Computed maximum atomic spin moment and gap between filled and empty levels of selected point defects in crystals that contain lithium

The table below gives the maximum atomic spin moment and gap between filled and empty levels of 9 point defects in crystals that contain lithium, all calculated with WC in GPAW. The geometries were taken from an earlier relaxation with PBEsol.

| crystal | crystal structure | defect | max. spin moment of an atom (μB) | gap between filled and empty levels (eV) |
|---|---|---|---|---|
| Li2MnN2 | P-3m1 | O-doped, cell of 45 atoms | 2.67 | 0.000 |
| LiVF3 | R3c | 25% Ti | 2.60 | 0.287 |
| LiAuO2 | C2/c | 25% Co | 1.56 | 0.236 |
| Li2VAlO4 | Pmmn | Li-on-V antisite, cell of 32 atoms | 1.34 | 0.000 |
| LiF | rock salt | Pd-doped, cell of 54 atoms | 0.82 | 0.000 |
| Li2BeSiO4 | C222_1 | 12.5% F | 0.27 | 0.643 |
| LiAlO2 | R-3m | P-doped, −0.75% biaxial strain in the (0001) plane, cell of 28 atoms | 0.26 | 0.000 |
| Li3PSe2S2 | C2 | Li vacancy (site 1 of 2), cell of 31 atoms | 0.16 | 0.257 |
| LiH2N | I-4 | Li vacancy (13-fold site), cell of 31 atoms | 0.16 | 0.131 |

No consistent connection between the maximum atomic spin moment and the gap between filled and empty levels can be seen among these crystals.